The table lists the band gaps of 9 crystals that contain selenium, calculated with PBE in SIESTA 5.4.2. A relaxation with PBEsol precedes these calculations and supplies the crystal structures. The calculations do not produce the mean atomic mass. It comes directly from the chemical formula.

```
crystal               mean atomic mass (u)  band gap (eV)
ZnCd4HgTe4Se2 (P3m1)                 115.3           0.17
Cd5Te4Se (R3m)                       115.1           0.59
TaSbSe5 (Cmcm)                        99.7           0.00
Cd5TeSe2S2 (I-4m2)                    91.2           0.68
Sn3SeS2 (C2/c)                        83.2           0.00
Pd2TeSeS2 (P2_1)                      80.6           0.67
La2SeO2 (P-3m1)                       77.8           2.40
CoSe (NiAs type)                      69.0           0.00
Fe5CuSe6 (P-3m1)                      68.0           0.00
```

Across these crystals, knowing the band gap tells little about the mean atomic mass.

PBE tends to underestimate band gaps relative to measurement.